Minimum direct gap, effective electron mass, formation energy and volume per atom of crystals that contain aluminium

For 15 crystals that contain aluminium, we calculated the minimum direct gap, effective electron mass, formation energy and volume per atom. The calculations used r2SCAN and were carried out in the unnamed plane-wave code.

| crystal | minimum direct gap (eV) | electron mass (mₑ) | formation energy (eV/atom) | volume per atom (Å³) |
|---|---|---|---|---|
| LaYAl2O6 (I-42m) | 4.2 | 0.6 | -3.602 | 10.5 |
| ScZnAlO4 (R3m) | 3.8 | 0.4 | -3.012 | 10.8 |
| LuScAl2O6 (I-42m) | 3.5 | 1.2 | -3.456 | 9.6 |
| CaAlNO (Pmc2_1) | 2.8 | 0.4 | -2.220 | 13.3 |
| Sc2Al2InN5 (R3m) | 2.1 | 0.5 | -1.321 | 10.4 |
| Al3GaInP5 (R3m) | 1.7 | 0.4 | -0.606 | 21.5 |
| Sc4AlN5 (C2/m) | 1.7 | 0.3 | -1.973 | 10.8 |
| AlIn4P5 (R3m) | 1.4 | 0.1 | -0.429 | 24.7 |
| Al3CuP2Te2 (P-4m2) | 0.9 | 0.4 | -0.549 | 23.7 |
| Al2GaInSb4 (P-4m2) | 0.9 | 0.1 | -0.245 | 30.7 |
| AlGa3P2N2 (Cm) | 0.8 | 0.2 | -0.495 | 15.3 |
| AlCd2AuSe4 (I-42m) | 0.7 | 0.1 | -0.667 | 26.5 |
| AlGa3Sb3P (Pmm2) | 0.5 | 0.1 | -0.286 | 26.6 |
| Y2Sc5AlN8 (P4/mmm) | 0.5 | 0.3 | -1.912 | 11.9 |
| AlGa3PN3 (Cm) | 0.5 | 0.2 | -0.588 | 13.1 |

There is a clear tendency here. The effective electron mass is usually larger when the minimum direct gap is larger. AlIn4P5 and Y2Sc5AlN8 go against this tendency. AlIn4P5 has the larger minimum direct gap, 1.4 eV against 0.5 eV. Yet its effective electron mass is smaller, 0.1 mₑ against 0.3 mₑ. The mean minimum direct gap comes to 3.6 eV for the 4 crystals that contain oxygen. It comes to 1.1 eV for all the others.